## Results for crystals that contain indium: mean nearest-neighbour distance and minimum direct gap

The table lists the mean nearest-neighbour distance and minimum direct gap of 6 crystals that contain indium, calculated with PBEsol in VASP 6.6.1.

```
crystal,structure,mean nearest-neighbour distance (Å),minimum direct gap (eV)
Li2AlInSe4,I-4,2.4554,2.16
Sc2Ga2InN5,R-3m,2.1858,2.15
Al6InAs2P5,Imm2,2.4008,1.10
VInO4,P-42_1m,1.8671,1.08
CrIn6O12,R-3,1.9819,1.00
AlIn2Cu3O6,P-3m1,1.9014,0.97
```

Li2AlInSe4 had the largest minimum direct gap, at 2.16 eV, and AlIn2Cu3O6 the smallest, at 0.97 eV. Crystals with a larger minimum direct gap mostly had a larger mean nearest-neighbour distance as well. Sc2Ga2InN5 (minimum direct gap 2.15 eV, mean nearest-neighbour distance 2.1858 Å) and Al6InAs2P5 (minimum direct gap 1.10 eV, mean nearest-neighbour distance 2.4008 Å) did not fit: the crystal with the larger minimum direct gap had the smaller mean nearest-neighbour distance.